None of the numbers below were measured. The volume per atom and density of these 10 crystals that contain sulfur were calculated with PBE+D2 in Quantum ESPRESSO. Mean atomic masses need no calculations of this kind, since the formula fixes them.

```
crystal	structure	volume per atom (Å³)	density (g/cm³)	mean atomic mass (u)
MoTeS	R3m	21.2	6.69	85.20
FeS	NiAs type	11.9	6.12	43.95
NiS	rock salt	12.9	5.85	45.38
NiS	NiAs type	13.0	5.80	45.38
MoS2	P6_3/mmc	18.3	4.85	53.36
Mg2ZnCdS4	P4mm	17.8	4.15	44.33
ZrS2	CdI2 type	22.5	3.82	51.78
Sc2Ge2S5	P-3m1	20.4	3.57	43.94
Al4TeSe2S	P3m1	25.2	3.51	53.19
Rb2S	antifluorite	37.9	2.97	67.67
```

No crystal in the table exceeds the density of MoTeS, at 6.69 g/cm³, and none falls below that of Rb2S, at 2.97 g/cm³. Look down the table and a trend appears: crystals whose density is higher usually have a volume per atom that is smaller. Compare MoTeS with NiS (NiAs type). MoTeS has a higher density, 6.69 g/cm³ against 5.80 g/cm³, and still its volume per atom, at 21.2 Å³, is larger than that of NiS (NiAs type), at 13.0 Å³. The larger volume per atom of MoTeS would, on its own, make it lighter for its size than NiS (NiAs type). What turns this around is the mean atomic mass, 85.20 u for MoTeS and 45.38 u for NiS (NiAs type). Density is that mass divided by the volume per atom, so MoTeS ends up the denser of the two.